## Calculated mean nearest-neighbour distance, density of states near the Fermi level and density of crystals that contain ruthenium

The table lists the mean nearest-neighbour distance, density of states near the Fermi level and density of 15 crystals that contain ruthenium, calculated with r2SCAN in the unnamed code. The mean atomic masses listed are formula-based values, not calculation results.

```
crystal,structure,mean nearest-neighbour distance (Å),mean atomic mass (u),DOS within 0.2 eV of the Fermi level (states/eV per atom),density (g/cm³)
Nb3Ru2N5,R-3m,2.149,55,0.29,8.8
Ba2HfRuO6,P4/mmm,2.196,65,0.19,7.8
Al5Co4Ru,P4/mmm,2.466,47,0.30,6.7
Al3NiRu,I4mm,2.510,48,0.30,6.1
AlRu3,Immm,2.515,83,0.89,10.2
Al4CuRu,I422,2.536,45,0.46,5.0
V3Ru,Cmcm,2.541,63,0.52,8.0
Cu2Ru,CdI2 type,2.549,76,0.78,10.2
Cu2AgRu,P4/mmm,2.620,84,0.52,10.3
TiNbAl2Ru4,R-3m,2.623,75,0.53,8.7
CuAgRu,P3m1,2.626,91,0.88,10.7
RhRu2,CdI2 type,2.636,102,1.00,12.4
Ti5Ru3,P4/mmm,2.643,68,0.68,7.5
Ru9Mo,P-6m2,2.647,101,0.82,12.2
AlAgPtRu,F-43m,2.680,108,0.85,12.1
```

- A larger mean nearest-neighbour distance is mostly accompanied by a higher mean atomic mass.
- For Al4CuRu and Ba2HfRuO6 the trend does not hold: Al4CuRu has the larger mean nearest-neighbour distance (2.536 Å, 2.196 Å for Ba2HfRuO6), and its mean atomic mass of 45 u is lower than the 65 u of Ba2HfRuO6.
- Ti5Ru3 and Cu2AgRu also depart from the trend. Ti5Ru3 has the larger mean nearest-neighbour distance (2.643 Å against 2.620 Å), but its mean atomic mass is lower than that of Cu2AgRu (68 u against 84 u).
- The mean nearest-neighbour distance ranges from 2.149 Å for Nb3Ru2N5 to 2.680 Å for AlAgPtRu.
- For Al4CuRu and Cu2Ru, mean nearest-neighbour distance agrees closely (2.536 Å against 2.549 Å), but mean atomic mass does not (45 u against 76 u).

It is not established by these calculations that all listed crystals can be synthesised, and some of them exist only as models.